The table below lists the density of states near the Fermi level and work function of 7 films with (100) faces, as calculated with PBEsol in VASP.

```
crystal         crystal structure                    film  DOS within 0.2 eV of the Fermi level (states/eV per atom)  work function (eV)
BaCuAgGe2(100)                  –  9 Å, Cu at the surface                                                       0.46                3.55
Si3GeC2(100)                I-4m2                   8.2 Å                                                       0.18                4.53
Ag2Pd(100)                   C2/m                  12.7 Å                                                       0.34                4.54
InPd3(100)                      –  8 Å, In at the surface                                                       0.57                4.74
Cu5Au2(100)                  C2/m                   4.4 Å                                                       0.35                4.96
FeNi(100)                    C2/m                  16.2 Å                                                       0.97                5.00
PdPtSi(100)                 I-4m2                  10.1 Å                                                       0.34                5.14
```

The values did not reveal any clear connection between the density of states near the Fermi level and the work function. The density of states near the Fermi level ranged from 0.18 states/eV per atom for Si3GeC2(100) to 0.97 states/eV per atom for FeNi(100).